Below are calculated values of the mean nearest-neighbour distance and work function for 15 films with (001) faces. The method throughout was r2SCAN, run in VASP.

```
crystal       crystal structure    film  mean nearest-neighbour distance (Å)  work function (eV)
Zr2N(001)                rutile   6.6 Å                                2.142                3.03
Sr2CrO4(001)             I4/mmm  18.8 Å                                2.104                3.08
Al3Ru2(001)              I4/mmm  14.3 Å                                2.521                3.29
In(001)                   I-43d   9.0 Å                                3.014                3.90
Ti2Cu(001)               I4/mmm   5.3 Å                                2.635                3.93
CaBi2(001)                 Cmcm   4.5 Å                                3.077                3.98
AuSn4(001)                 Ccce   6.5 Å                                2.703                4.15
RhTe2(001)                 Pa-3  12.9 Å                                2.635                4.58
GeC(001)              rock salt  19.5 Å                                2.141                4.61
AlAs(001)             rock salt   7.9 Å                                2.571                4.95
ReW2(001)                  Fmmm  13.3 Å                                2.668                4.98
RhRu(001)                  C2/m  12.3 Å                                2.612                5.00
Co2MoB4(001)               Immm  12.4 Å                                1.926                5.07
Rh(001)                     fcc  13.2 Å                                2.658                5.08
NiP2(001)                  C2/c   7.3 Å                                2.175                5.21
```

For work function, the extremes are NiP2(001) at 5.21 eV and Zr2N(001) at 3.03 eV, the former being the largest and the latter the smallest in the set. No obvious pattern links the mean nearest-neighbour distance of these crystals to their work function. With a mean nearest-neighbour distance of 2.142 Å, Zr2N(001) is very near NiP2(001) at 2.175 Å. The work function is another matter: 3.03 eV against 5.21 eV. Averaged over the 3 crystals that contain rhodium, the work function is 4.89 eV. For the remainder the average is 4.18 eV.